Calculated band gaps of crystals that contain magnesium

Using CP2K with PBEsol, band gaps were computed for 11 crystals that contain magnesium, and these values make up the table below. These values were computed on structures relaxed beforehand with LDA. Only the mean atomic mass was obtained without calculation, simply from the formula. Compared with measurement, band gaps from PBEsol are usually too small.

```
crystal       structure  mean atomic mass (u)  band gap (eV)
CaMgSi2O6          C2/c                  21.7          5.206
MgO           rock salt                  20.2          4.951
ScAlMgO4            R3m                  22.9          4.438
Mg2Sc2AlGaO8         Pm                  25.9          3.752
MgScGaO4            R3m                  29.0          3.320
MgSnO3              R-3                  38.2          2.832
MgZn2S3              Cc                  41.9          2.457
MgZnSe2          P6_3mc                  61.9          1.560
LiMg2Sn              Cm                  43.6          0.000
YMgGa             P-62m                  61.0          0.000
BaMgVO4            I4mm                  39.5          0.000
```

Mean atomic mass and band gap tend to move in opposite directions here, a higher mean atomic mass mostly coming with a smaller band gap. Against the tendency, MgZnSe2 combines a higher mean atomic mass than LiMg2Sn (61.9 u against 43.6 u) with a band gap that is larger (1.560 eV against 0.000 eV). If only the 7 crystals that contain oxygen are taken, the mean band gap is 3.500 eV. Without them it is 1.004 eV.